## Computed band gap and effective electron mass of crystals that contain selenium

The table below collects the band gap and effective electron mass of 7 crystals that contain selenium, all of which were calculated at the rev-vdW-DF2 level with VASP. Structural relaxation preceded the calculations and was performed with r2SCAN+D3(BJ).

| crystal | band gap (eV) | electron mass (mₑ) |
|---|---|---|
| In2SeS (R3m) | 0.5 | 0.099 |
| Ga4SeS3 (Cm) | 1.3 | 0.174 |
| Sn3Se5S (Cm) | 0.6 | 0.321 |
| SiSnSe3S (P3m1) | 0.3 | 0.353 |
| Sn3SeS5 (R3) | 1.2 | 0.400 |
| ZrHf3Se8 (P-1) | 0.4 | 0.451 |
| Hf3SeS5 (R3) | 0.9 | 0.570 |

No consistent connection between the band gap and the effective electron mass emerges from these data. SiSnSe3S has the smallest band gap in the table, 0.3 eV, whereas that of Ga4SeS3, 1.3 eV, is the largest.